### Table of electron affinity, band gap and ionisation energy for films that contain germanium

For 12 films that contain germanium, we report the electron affinity, band gap and ionisation energy as obtained from calculations with WC, run in GPAW 26.7.0. The calculations start from crystal structures that had previously been relaxed with r2SCAN.

```
crystal          crystal structure             film  electron affinity (eV)  band gap (eV)  ionisation energy (eV)
ZrGeO4(010)                 P2_1/c            7.0 Å                    4.62          2.773                    7.39
SiGeO4(100)                   Cmmm           15.3 Å                    5.21          2.723                    7.93
GeO2(0001)                  P3_221            5.7 Å                    5.90          2.206                    8.11
Si3GeSn2(11-20)               P3m1  4.1 Å, H-capped                    2.96          1.976                    4.93
TiGeO4(010)                   Cmmm           13.0 Å                    6.43          1.313                    7.75
Al2SiGeO7(010)                  Cm            3.9 Å                    4.44          1.252                    5.69
SiGe(100)                     Ama2  9.8 Å, H-capped                    3.39          0.989                    4.37
GeSnTeSe(11-20)                R3m            8.4 Å                    4.06          0.742                    4.80
GePb2C(11-20)                  R3m            4.0 Å                    3.88          0.470                    4.35
Mg2Ge(111)            antifluorite           11.0 Å                    2.83          0.427                    3.26
GePb3C2(11-20)                P3m1            5.9 Å                    3.63          0.407                    4.03
Ge2BiSbTe5(010)                 Cm            9.1 Å                    4.36          0.161                    4.52
```

A larger band gap mostly goes together with a higher ionisation energy in this set, with some exceptions. An example that runs the other way is ZrGeO4(010), whose band gap of 2.773 eV is larger than the 2.206 eV of GeO2(0001), while its ionisation energy, 7.39 eV, is lower than the 8.11 eV found for GeO2(0001). Of all entries, ZrGeO4(010) has the largest band gap, at 2.773 eV, while Ge2BiSbTe5(010) has the smallest band gap, at 0.161 eV.